Each of the 13 point defects in crystals that contain silicon below appears with its change in volume per atom and distance to the site's neighbours. The values come from calculations with MACE-MPA-0 in MACE 0.3.16.

```
crystal     crystal structure                      defect  change in volume (%)  mean distance to neighbours (Å)
SiC                    P6_3mc                    16.7% As                 20.86                           2.9116
Ti8Si7Ge                 Pmmm  Ga-doped, cell of 32 atoms                  0.00                           2.7719
SiO2                 P4_32_12                     12.5% B                 −5.32                           1.4689
Si3Sn2                   C2/m                      25% In                  0.44                           2.6720
Si5GeC4                  Imm2                     12.5% B                  1.51                           1.9635
CoSi2                fluorite                    12.5% Pd                  2.49                           2.4796
HfVSi                  P4/nmm                    12.5% Zr                  0.44                           2.7344
Ti2WMoSi4                Pmm2  Pb-doped, cell of 32 atoms                  2.88                           2.9174
Si4GeSn3                  R3m                      25% Al                  2.85                           2.6999
Si5Ge7Sn2                Imm2  Al-doped, cell of 28 atoms                  0.99                           2.5129
TiSiC2                 P6_3mc                      25% Sb                  4.84                           2.1672
ScNbSi2O8               I-4m2  Fe-doped, cell of 36 atoms                  2.28                           1.8362
ZrTi2NbSi8                 Cm  Ge-doped, cell of 48 atoms                  0.33                           2.5737
```

Knowing the distance to the site's neighbours of a crystal here tells little about its change in volume per atom. Pb-doped Ti2WMoSi4 has the largest distance to the site's neighbours in the table, 2.9174 Å, and SiO2 with 12.5% B the smallest, 1.4689 Å.